Calculated net spin moment per atom and formation energy of crystals of space group Pm

For 8 crystals of space group Pm, the net spin moment per atom and formation energy given here were calculated with PBE+U, using VASP. The column giving the mean atomic mass follows from the formula and therefore carries no computational uncertainty.

| crystal | mean atomic mass (u) | net moment per atom (μB) | formation energy (eV/atom) |
|---|---|---|---|
| Na3LiMn8O16 | 27.55 | 1.0 | -1.994 |
| RbFe4Ag3F12 | 43.02 | 0.0 | -2.211 |
| YCr2CdO6 | 40.13 | 0.5 | -2.466 |
| Ca3Fe2W2O12 | 41.66 | 0.0 | -2.537 |
| V3CoP4O16 | 24.65 | 0.1 | -2.548 |
| Sr3CaCr4O12 | 35.15 | 0.0 | -2.592 |
| TiMn3P4O16 | 24.69 | 0.5 | -2.644 |
| Gd3SOF5 | 61.48 | 2.1 | -4.007 |

The formation energy does not appear to follow the net spin moment per atom in any systematic way for the crystals listed here.